**Table of minimum direct gap, density and mean nearest-neighbour distance for crystals that contain nitrogen**

Each row is one of 17 crystals that contain nitrogen. The columns hold minimum direct gap, density and mean nearest-neighbour distance. The values come from r2SCAN+D3(BJ) calculations run in the unnamed code.

| crystal | structure | minimum direct gap (eV) | density (g/cm³) | mean nearest-neighbour distance (Å) |
|---|---|---|---|---|
| Y2TaN3O | Immm | 0.56 | 7.4 | 2.06 |
| AlIn3N4 | Pm | 0.76 | 6.3 | 2.01 |
| Sc4In3N7 | C2/m | 1.30 | 6.3 | 2.24 |
| Y3Sc4N7 | C2/m | 0.99 | 5.1 | 2.26 |
| YSc4N5 | C2/m | 1.16 | 4.7 | 2.22 |
| AlGa2BN4 | Pmm2 | 2.75 | 4.0 | 1.69 |
| ZnCN2 | I-42d | 4.28 | 3.4 | 1.41 |
| CuC2N3 | Cmcm | 2.46 | 2.8 | 1.29 |
| H4SeCN2 | P2_12_12 | 3.48 | 2.2 | 1.16 |
| H4SeCN2 | P2_1/c | 4.25 | 2.0 | 1.16 |
| ZnH10C10N2Cl4 | P2_1/c | 2.45 | 1.8 | 1.31 |
| H3C4S3N | P2_1/c | 0.85 | 1.8 | 1.35 |
| H2C4NO | P2_1/c | 3.32 | 1.6 | 1.22 |
| H4CN2O | P-42_1m | 5.63 | 1.4 | 1.07 |
| H25C23NO4 | P-1 | 2.00 | 1.3 | 1.15 |
| H4CSN2 | P-42_1m | 4.28 | 1.3 | 1.14 |
| H4NF | P6_3mc | 6.85 | 1.0 | 1.14 |

The density ranges from 1.0 g/cm³ for H4NF to 7.4 g/cm³ for Y2TaN3O. A higher density tends to go with a larger mean nearest-neighbour distance. Y2TaN3O and Y3Sc4N7 run against this tendency. The density of Y2TaN3O is higher, at 7.4 g/cm³ against 5.1 g/cm³. Yet its mean nearest-neighbour distance is smaller, at 2.06 Å against 2.26 Å. A further case runs against the tendency. For H4SeCN2 (P2_12_12), the density is 2.2 g/cm³, and for ZnH10C10N2Cl4 it is 1.8 g/cm³. The mean nearest-neighbour distance of H4SeCN2 (P2_12_12) is smaller, at 1.16 Å compared to 1.31 Å for ZnH10C10N2Cl4. The mean density is 1.6 g/cm³ for the 9 crystals that contain hydrogen. For the remaining crystals it is 5.0 g/cm³.